Films with (110) faces that contain sulfur: calculated mean nearest-neighbour distance and band gap

We consider 9 films with (110) faces that contain sulfur. Their mean nearest-neighbour distance and band gap were calculated at the PBE level with GPAW 26.7.0 and are listed in the table.

```
crystal,crystal structure,film,mean nearest-neighbour distance (Å),band gap (eV)
SrS(110),rock salt,8.5 Å,2.894,2.218
AgGaS2(110),I-42d,6.1 Å,2.321,1.881
AlCuS2(110),I-42d,7.6 Å,2.240,1.791
SnS(110),Pnma,7.6 Å,2.592,1.064
MgSnPb4S6(110),P2/m,10.8 Å,2.692,0.668
ZrS(110),–,"8 Å, S at the surface",2.526,0.000
Zr3Te2S(110),–,"8 Å, Te at the surface",2.596,0.000
PbS(110),rock salt,6.4 Å,2.914,0.000
CrS2(110),I-42d,9.0 Å,2.136,0.000
```

No systematic connection between the band gap and the mean nearest-neighbour distance is apparent in these results.